MACE was used with MACE-MPA-0+D3(BJ) to calculate the mean nearest-neighbour distance and density of the 14 crystals of space group P2_1/c tabulated below. Mean atomic masses are included for reference and are derived from the formulae, not from the calculations.

```
crystal,mean nearest-neighbour distance (Å),mean atomic mass (u),density (g/cm³)
SbAsO3,1.85,48.94,4.9
Se,2.36,78.97,4.2
PtI2,2.62,149.63,8.1
TiO2,1.93,26.62,4.6
TiGeO4,1.91,30.75,5.1
YTaO4,2.01,55.64,7.3
SiS2,2.14,30.74,2.2
CaMgO4,1.73,21.40,3.1
LiAuI4,2.72,118.58,6.1
H7C11N,1.16,8.06,1.4
H4CSN2,1.15,9.51,1.4
Sb2O3,2.00,58.30,5.7
TaNO,2.03,70.32,10.9
HfTiO4,1.98,48.39,7.0
```

LiAuI4 has the largest mean nearest-neighbour distance of all entries, at 2.72 Å. At the other end is H4CSN2, with 1.15 Å. There is a broad tendency for a higher mean atomic mass to go with a larger mean nearest-neighbour distance. One counter-example is SbAsO3, whose mean atomic mass of 48.94 u is higher than the 30.74 u of SiS2. Even so, its mean nearest-neighbour distance is smaller, at 1.85 Å compared with 2.14 Å.